Calculated density and lattice parameter a for 8 crystals with the fluorite structure are tabulated here. Method: PBEsol+D3(BJ), program: VASP. The mean atomic mass is not a calculated result. It follows from the formula.

| crystal | mean atomic mass (u) | density (g/cm³) | a (Å) |
|---|---|---|---|
| MgH2 | 8.8 | 1.72 | 4.67 |
| PbF2 | 81.7 | 8.11 | 5.86 |
| NiSi2 | 38.3 | 5.01 | 5.34 |
| SnO2 | 50.2 | 7.71 | 5.06 |
| HfO2 | 70.2 | 11.20 | 5.00 |
| SrCl2 | 52.8 | 3.29 | 6.84 |
| LuH2 | 59.0 | 9.90 | 4.91 |
| PbO2 | 79.7 | 10.67 | 5.30 |

The density spans 1.72 g/cm³ (MgH2) to 11.20 g/cm³ (HfO2). Crystals with a higher mean atomic mass mostly have a higher density. PbF2 and HfO2 run against this: PbF2 has the higher mean atomic mass (81.7 u against 70.2 u), yet its density is lower, 8.11 g/cm³ against 11.20 g/cm³. Volume per atom: 16.74 Å³ for PbF2, 10.40 Å³ for HfO2. This alone explains why PbF2 is the less dense crystal even with heavier atoms, since density is mean atomic mass over volume per atom. Crystals that contain oxygen, 3 in all, show a mean density of 9.86 g/cm³. For the others the mean is 5.61 g/cm³.